# Crystals of space group I-4m2 that contain indium: formation energy and mean nearest-neighbour distance

Table entries give the formation energy and mean nearest-neighbour distance for 13 crystals of space group I-4m2 that contain indium. These values come from LDA calculations carried out in CP2K.

| crystal | formation energy (eV/atom) | mean nearest-neighbour distance (Å) |
|---|---|---|
| InSi | 0.3833 | 2.74 |
| In2BSb3 | 0.2740 | 2.57 |
| InGe | 0.1903 | 2.80 |
| MgGaIn2 | -0.0266 | 3.10 |
| Ga2InSb2P | -0.1329 | 2.55 |
| In3SbAs2 | -0.1582 | 2.66 |
| AlIn2Sb2As | -0.1601 | 2.64 |
| In7SbAs6 | -0.1849 | 2.64 |
| AlIn2SbAs2 | -0.2211 | 2.58 |
| GaIn2N3 | -0.3567 | 2.05 |
| InGeSbS4 | -0.3616 | 2.56 |
| Al2InAsP2 | -0.4434 | 2.40 |
| YInMoSnS8 | -0.6847 | 2.34 |

The mean nearest-neighbour distance ranges from 2.05 Å for GaIn2N3 to 3.10 Å for MgGaIn2. The table shows a tendency for the mean nearest-neighbour distance to grow as the formation energy grows. The tendency does not hold for In2BSb3 and In3SbAs2. Of the two, In2BSb3 has the higher formation energy, at 0.2740 eV/atom compared with -0.1582 eV/atom. Its mean nearest-neighbour distance, however, is smaller: 2.57 Å compared with 2.66 Å. Ga2InSb2P and In7SbAs6 form a second exception. Ga2InSb2P has the higher formation energy of the two, at -0.1329 eV/atom against -0.1849 eV/atom. Its mean nearest-neighbour distance, however, is smaller than that of In7SbAs6, at 2.55 Å against 2.64 Å.